# Crystals that contain bismuth: mean nearest-neighbour distance, density and formation energy

We ran PET-OMAD-S in UPET on 8 crystals that contain bismuth. What came out is the mean nearest-neighbour distance, density and formation energy you see in the table. Don't count the mean atomic mass as a result. It comes from the formula alone.

| crystal | structure | mean nearest-neighbour distance (Å) | density (g/cm³) | mean atomic mass (u) | formation energy (eV/atom) |
|---|---|---|---|---|---|
| GaBiH6 | Fm-3m | 1.7836 | 4.2 | 36 | 0.32 |
| CuBiS2 | Amm2 | 2.4813 | 7.2 | 84 | -0.17 |
| Cs2TaBiS6 | Fm-3m | 2.6857 | 5.2 | 85 | -0.67 |
| Ga5BiSb4 | I-4m2 | 2.6572 | 6.0 | 104 | -0.09 |
| K2CuBiI6 | Fm-3m | 3.0575 | 4.7 | 111 | -0.86 |
| Zr2GaBi | Amm2 | 2.7603 | 8.9 | 115 | -0.42 |
| GeBi2Te3Se | Imm2 | 2.8255 | 7.1 | 136 | -0.11 |
| Ag2Bi | R-3m | 2.8910 | 11.0 | 142 | 0.17 |

Which crystal has the largest mean nearest-neighbour distance? That's K2CuBiI6, at 3.0575 Å. The smallest belongs to GaBiH6, at 1.7836 Å. Now compare the mean nearest-neighbour distance with the mean atomic mass. A larger mean nearest-neighbour distance mostly comes with a higher mean atomic mass. Here's an exception. The mean nearest-neighbour distance of K2CuBiI6, 3.0575 Å, is larger than the 2.8255 Å of GeBi2Te3Se. Even so, the mean atomic mass of K2CuBiI6 is lower: 111 u, where GeBi2Te3Se has 136 u.